**How crystals that contain zirconium compare: volume per atom, shear modulus, density and elastic constant C13**

Here are 10 crystals that contain zirconium with their volume per atom, shear modulus, density and elastic constant C13. None of these numbers were measured. They come from MACE-MPA-0+D3(BJ) calculations run in MACE.

```
crystal     structure  volume per atom (Å³)  shear modulus (GPa)  density (g/cm³)  C13 (GPa)
Zr2SeS3         P-3m1                22.782                22.80            4.344         12
Zr2Se3S          P3m1                23.972                22.65            5.212          8
Zr3Si3N8           R3                11.562                70.45            4.821         86
ZrHfSiGeO8        I-4                10.256                94.55            6.725        149
ZrHf4Se10       P-3m1                24.031                25.31            7.347          6
BaZrAl2O6      P4/mmm                10.641               117.00            5.907        103
Zr5SiN8          R-3m                12.592                64.83            5.616        123
Zr3Si3N8          P-6                13.130                16.06            4.246         79
NaLaZr2O6      P4/mmm                14.147                69.08            5.168        109
CaZrAl2O6      P4/mmm                 9.781               137.53            4.775        110
```

- In most cases, the crystal with the higher shear modulus has the smaller volume per atom.
- ZrHf4Se10 and Zr3Si3N8 (P-6) go against the trend. The shear modulus is 25.31 GPa for ZrHf4Se10 and 16.06 GPa for Zr3Si3N8 (P-6). But the volume per atom is 24.031 Å³ for ZrHf4Se10 and 13.130 Å³ for Zr3Si3N8 (P-6), so it is larger for ZrHf4Se10.
- At the top for shear modulus stands CaZrAl2O6, with 137.53 GPa. At the bottom stands Zr3Si3N8 (P-6), with 16.06 GPa.
- On average, the shear modulus is 104.54 GPa for the 4 crystals that contain oxygen, and 37.02 GPa for the others.